The surface energy and mean nearest-neighbour distance of films with (001) faces that contain palladium

The table below lists the surface energy and mean nearest-neighbour distance of 9 films with (001) faces that contain palladium, calculated with SevenNet-0 in SevenNet.

| crystal | crystal structure | film | surface energy (J/m²) | mean nearest-neighbour distance (Å) |
|---|---|---|---|---|
| NiPd(001) | Pmmn | 5.4 Å | 1.46 | 2.515 |
| PdSi(001) | Pnma | 15.2 Å | 1.13 | 2.469 |
| PdSb2(001) | Pa-3 | 6.6 Å | 0.34 | 2.659 |
| NiPdSi2(001) | P2_1/m | 11.7 Å | 1.02 | 2.317 |
| Pd(001) | fcc | 7.8 Å | 1.27 | 2.721 |
| PdGe(001) | Pnma | 12.4 Å | 0.78 | 2.528 |
| PdSe2(001) | Pa-3 | 12.5 Å | -0.02 | 2.503 |
| Au2Pd(001) | I4/mmm | 12.1 Å | 0.91 | 2.832 |
| HfPdSi(001) | Pnma | 11.3 Å | 1.92 | 2.555 |

The values in the table reveal no clear connection between mean nearest-neighbour distance and surface energy. NiPd(001) and PdSe2(001) differ little in mean nearest-neighbour distance (2.515 Å and 2.503 Å) but markedly in surface energy (1.46 J/m² and -0.02 J/m²). The highest surface energy in the table belongs to HfPdSi(001) (1.92 J/m²), the lowest to PdSe2(001) (-0.02 J/m²).